Calculated longitudinal speed of sound, density and Young's modulus of crystals that contain tin

This table gives calculated values of longitudinal speed of sound, density and Young's modulus for 14 crystals that contain tin. The calculations were done with PET-OMAD-S in UPET 0.3.1. Unlike the other columns, the mean atomic mass is simply worked out from the formula of each crystal.

| crystal | structure | longitudinal speed of sound (km/s) | density (g/cm³) | Young's modulus (GPa) | mean atomic mass (u) |
|---|---|---|---|---|---|
| AgAuSn | I4/mmm | 3.2 | 11.90 | 58.7 | 141 |
| Ag3PdSn4 | P2/m | 3.3 | 8.65 | 44.8 | 113 |
| La4AlAgSn2 | C2/m | 3.6 | 7.10 | 58.5 | 116 |
| SnSb | rock salt | 3.6 | 7.10 | 69.9 | 120 |
| PtSn3SeS7 | R3m | 3.6 | 5.18 | 57.7 | 71 |
| Sn2TeS | R-3m | 3.7 | 6.07 | 63.0 | 99 |
| CaGe2Sn | P4/mmm | 3.9 | 5.85 | 61.4 | 76 |
| HfSnN2 | Ima2 | 3.9 | 8.13 | 76.8 | 81 |
| Cd2Sn2As3P | C2 | 4.0 | 5.48 | 66.2 | 90 |
| CaGaSnH | P3m1 | 4.0 | 4.89 | 64.6 | 57 |
| ZrTiNi2Sn2 | P-4m2 | 5.3 | 7.68 | 174.4 | 82 |
| Nb5Sn3 | I4/mcm | 5.4 | 8.95 | 206.1 | 103 |
| Si4GeSnC4 | Cm | 8.2 | 4.49 | 263.8 | 35 |
| Si5SnC6 | Cm | 9.7 | 4.09 | 346.1 | 28 |

- The Young's modulus ranges from 44.8 GPa for Ag3PdSn4 up to 346.1 GPa for Si5SnC6.
- There is a tendency here: the higher the Young's modulus, the higher the longitudinal speed of sound. It does not hold for every pair.
- Not every pair follows this. The longitudinal speed of sound of SnSb (3.6 km/s) is lower than that of CaGe2Sn (3.9 km/s), even though SnSb has a higher Young's modulus, 69.9 GPa against 61.4 GPa.
- AgAuSn and PtSn3SeS7 form another exception: AgAuSn has the higher Young's modulus (58.7 GPa against 57.7 GPa), yet its longitudinal speed of sound of 3.2 km/s is lower than that of PtSn3SeS7, which is 3.6 km/s.